**Crystals of space group P4mm: basal-plane product of resistivity and mean free path, minimum optical phonon frequency and lattice parameter a**

Calculations with PBE in VASP supply the basal-plane product of resistivity and mean free path, minimum optical phonon frequency and lattice parameter a of 13 crystals of space group P4mm, which the following table sets side by side. The mean atomic mass is simple arithmetic on the formula, not an output of the calculations.

| crystal | basal-plane product of resistivity and mean free path (×10⁻¹⁶ Ω m²) | min. optical phonon at Γ (cm⁻¹) | a (Å) | mean atomic mass (u) |
|---|---|---|---|---|
| TiTaAlRu | 7.3 | 121 | 2.969 | 89.22 |
| FeCo2Pd | 6.5 | 108 | 2.636 | 70.03 |
| TaAlCoNi | 7.2 | 135 | 2.804 | 81.39 |
| AlCoCuPt | 9.0 | 137 | 2.903 | 86.14 |
| AlAgPtIr | 7.5 | 71 | 2.867 | 130.54 |
| TiAgRuW | 11.6 | 109 | 3.106 | 110.16 |
| TiNiRuW | 8.6 | 142 | 3.139 | 97.87 |
| TiAlCoNi | 11.6 | 165 | 2.983 | 48.12 |
| TiTaCuRu | 16.7 | 108 | 3.075 | 98.36 |
| TiAlNiCu | 7.1 | 145 | 2.889 | 49.27 |
| TiTaCoRu | 12.3 | 127 | 3.080 | 97.20 |
| TaAlCoCu | 9.0 | 130 | 2.842 | 82.60 |
| NbAlNiCu | 5.9 | 147 | 2.823 | 60.53 |

Where the basal-plane product of resistivity and mean free path is larger, the lattice parameter a tends to be larger too. With a basal-plane product of resistivity and mean free path of 11.6 ×10⁻¹⁶ Ω m², TiAlCoNi outranks TiNiRuW at 8.6 ×10⁻¹⁶ Ω m². Its lattice parameter a, however, comes out smaller: 2.983 Å for TiAlCoNi against 3.139 Å for TiNiRuW. No crystal here has a basal-plane product of resistivity and mean free path above that of TiTaCuRu, 16.7 ×10⁻¹⁶ Ω m², and none falls below that of NbAlNiCu, 5.9 ×10⁻¹⁶ Ω m². On average, the basal-plane product of resistivity and mean free path comes to 11.3 ×10⁻¹⁶ Ω m² for the 5 crystals that contain ruthenium and to 8.0 ×10⁻¹⁶ Ω m² for the rest.